## Table of maximum shift of a host atom and defect formation energy for point defects in crystals that contain oxygen

All 19 point defects in crystals that contain oxygen in the table were run through Quantum ESPRESSO with PBE to obtain their maximum shift of a host atom and defect formation energy.

| crystal | crystal structure | defect | max. shift of a host atom (Å) | defect formation energy (eV) |
|---|---|---|---|---|
| BeSO4 | I-4 | Be vacancy, cell of 29 atoms | 0.33 | 9.06 |
| BaSrTi2O6 | I4mm | Ba vacancy, cell of 39 atoms | 0.08 | 8.37 |
| Hf3TiO8 | C222 | O vacancy (site 2 of 3), cell of 35 atoms | 0.07 | 6.56 |
| La3YO6 | P3m1 | O vacancy (site 3 of 6), cell of 29 atoms | 0.09 | 6.01 |
| CsAlO2 | Fd-3m | Al interstitial, cell of 33 atoms | 1.01 | 5.96 |
| ScNbO4 | Pmc2_1 | O vacancy (site 2 of 4), cell of 23 atoms | 0.15 | 5.14 |
| ZrNbO4 | P-4m2 | O vacancy (next to 2 Zr), cell of 23 atoms | 0.18 | 4.87 |
| SiGeO4 | Cmmm | O vacancy (next to 1 Ge and 2 Si), cell of 23 atoms | 0.72 | 4.31 |
| GeSn3O8 | Immm | O vacancy (site 3 of 3), cell of 23 atoms | 0.16 | 3.68 |
| TiIrO4 | Pmmm | Ir vacancy (site 2 of 2), cell of 23 atoms | 0.25 | 3.55 |
| Sr2MnO4 | I4/mmm | Cu interstitial, cell of 29 atoms | 0.25 | 3.54 |
| Rb2Hf2O5 | P4/mmm | Rb vacancy (8-fold site), cell of 35 atoms | 0.08 | 3.21 |
| BiFeO3 | R3c | Bi-on-Fe antisite, cell of 30 atoms | 0.30 | 2.18 |
| AlInCu2O4 | P-3m1 | Cu-on-In antisite, cell of 32 atoms | 0.07 | 2.11 |
| CdO | rock salt | Cd vacancy, cell of 31 atoms | 0.18 | 1.65 |
| Zr2HfTiO8 | Cmm2 | Ti-on-Zr antisite (site 1 of 2), cell of 24 atoms | 0.20 | 1.34 |
| Na2HgO2 | I4/mmm | F interstitial, cell of 26 atoms | 0.13 | −1.90 |
| ZrHfGe2O8 | I-4 | Zr-on-Ge antisite (site 2 of 2), cell of 24 atoms | 0.19 | −4.76 |
| HfWO4 | P4/mmm | Hf-on-W antisite, cell of 24 atoms | 0.05 | −6.09 |

Looking down the maximum shift of a host atom column, the values run from 0.05 Å for the Hf-on-W antisite in HfWO4 to 1.01 Å for the Al interstitial in CsAlO2. No clear relation between maximum shift of a host atom and defect formation energy shows up in this table.

These are neutral defects, with energies given for exchange of atoms with the pure elements.